### Table of minimum direct gap, maximum zone-centre phonon frequency without LO shift and volume per atom for crystals that contain aluminium

Below are the minimum direct gap, maximum zone-centre phonon frequency without LO shift and volume per atom of 19 crystals that contain aluminium. All values come from calculations with PBEsol in GPAW 26.7.0.

| crystal | structure | minimum direct gap (eV) | max. phonon at Γ, no LO shift (cm⁻¹) | volume per atom (Å³) |
|---|---|---|---|---|
| Al3InSb4 | Amm2 | 0.8 | 322.81 | 30.297 |
| Al2GaSb3 | I-4m2 | 0.7 | 334.36 | 28.930 |
| Al3Sb2As | I-4m2 | 0.9 | 350.09 | 26.955 |
| Al2InSbP2 | Cm | 1.0 | 433.09 | 24.554 |
| Al4SbAs3 | Amm2 | 0.7 | 371.24 | 24.441 |
| Al2Ga3InAs6 | P31m | 0.4 | 360.61 | 23.747 |
| AlGa4As5 | Cm | 0.7 | 358.60 | 23.020 |
| AlGa4As5 | I-4 | 0.7 | 345.33 | 23.019 |
| Al4GaAs5 | I-4 | 1.6 | 354.14 | 22.979 |
| Al8As7P | Pmm2 | 1.3 | 415.99 | 22.644 |
| Al4As3P | Amm2 | 1.3 | 400.55 | 22.325 |
| Al2AsP | P-4m2 | 1.3 | 413.40 | 21.703 |
| Cs2NaAlF6 | Fm-3m | 7.0 | 530.68 | 15.781 |
| AlBP2 | P-4m2 | 0.6 | 666.44 | 15.736 |
| K2NaAlF6 | Fm-3m | 7.0 | 587.67 | 13.437 |
| Y2Al3N5 | Immm | 1.3 | 733.63 | 11.015 |
| NaAlH4 | I4_1/a | 4.5 | 1748.93 | 10.829 |
| Mg2NbAlO6 | Fm-3m | 1.7 | 940.31 | 10.825 |
| AlN | rock salt | 5.5 | 465.30 | 8.334 |

There is a general trend in the table. When the volume per atom is larger, the maximum zone-centre phonon frequency without LO shift is in most cases lower. Compare Al2InSbP2 with Al4GaAs5: the volume per atom is larger for Al2InSbP2 (24.554 Å³) than for Al4GaAs5 (22.979 Å³), while the maximum zone-centre phonon frequency without LO shift of Al2InSbP2 (433.09 cm⁻¹) is higher than that of Al4GaAs5 (354.14 cm⁻¹). This is an exception to the tendency.